### Crystals that contain germanium and their calculated mean nearest-neighbour distance, formation energy and density

We calculate the mean nearest-neighbour distance, formation energy and density of 12 crystals that contain germanium with SevenNet-0, using SevenNet 0.13.0, and collect the values in the table below.

```
crystal              mean nearest-neighbour distance (Å)  formation energy (eV/atom)  density (g/cm³)
Ge2Sb2Te5 (Cm)                                      2.86                       -0.10             5.81
Ge6SeS5 (P2/m)                                      2.60                       -0.16             4.44
MnNi2Pd3Ge3 (Amm2)                                  2.49                       -0.33             9.15
CoGe2 (Cmce)                                        2.46                       -0.20             7.70
Pt2Ir2Si3Ge (Pm)                                    2.41                       -0.66            12.40
Si14GeSn (R3)                                       2.38                        0.21             3.10
MgGeN2 (R-3m)                                       2.11                       -0.38             5.26
BaGeO3 (P2_12_12_1)                                 1.95                       -2.34             4.80
HfSiGeSnO8 (P2)                                     1.90                       -2.27             6.94
Zr2TiGeO8 (I-4)                                     1.88                       -2.88             5.44
GeO2 (C2/c)                                         1.75                       -1.64             3.47
ZrSi2GeO8 (I-4m2)                                   1.71                       -2.46             4.57
```

Where the mean nearest-neighbour distance is larger, the formation energy is mostly higher too. Compared with Si14GeSn, MnNi2Pd3Ge3 has a larger mean nearest-neighbour distance, 2.49 Å against 2.38 Å, but a formation energy that is lower, -0.33 eV/atom against 0.21 eV/atom. The same happens for BaGeO3 and GeO2. Here BaGeO3 has the larger mean nearest-neighbour distance of the two, 1.95 Å against 1.75 Å for GeO2, and yet its formation energy is lower, at -2.34 eV/atom compared with -1.64 eV/atom. Si14GeSn has the highest formation energy in the table, 0.21 eV/atom, and Zr2TiGeO8 has the lowest, -2.88 eV/atom. The mean formation energy is -2.32 eV/atom among the 5 crystals that contain oxygen and -0.23 eV/atom among the others.